### Table of minimum direct gaps for crystals that contain gallium

The table lists minimum direct gaps for 8 crystals that contain gallium, calculated with G0W0@PBE in VASP. Atomic positions and cell parameters were taken from a preceding r2SCAN+D3(BJ) relaxation. The mean atomic mass is not a calculated result. It follows directly from the chemical formula.

| crystal | structure | mean atomic mass (u) | minimum direct gap (eV) |
|---|---|---|---|
| GaS | P-6m2 | 50.9 | 2.889 |
| GaSe | R3m | 74.3 | 1.959 |
| GaS | P6_3/mmc | 50.9 | 2.932 |
| GaInSe2 | P-6m2 | 85.6 | 1.382 |
| Ga4Se3S | P3m1 | 68.5 | 2.082 |
| Ga2SeS | P-3m1 | 62.6 | 2.370 |
| GaTe | R3m | 98.7 | 1.518 |
| GaSe | P6_3/mmc | 74.3 | 1.979 |

Crystals with a higher mean atomic mass mostly have a smaller minimum direct gap. The tendency does not hold for GaTe compared with GaInSe2. Although the mean atomic mass of GaTe is higher (98.7 u against 85.6 u), its minimum direct gap, 1.518 eV, is larger than the 1.382 eV of GaInSe2. Minimum direct gap ranges from 1.382 eV for GaInSe2 to 2.932 eV for GaS (P6_3/mmc). For the subset of 4 crystals that contain sulfur, the average minimum direct gap is 2.568 eV. The complementary subset averages 1.710 eV.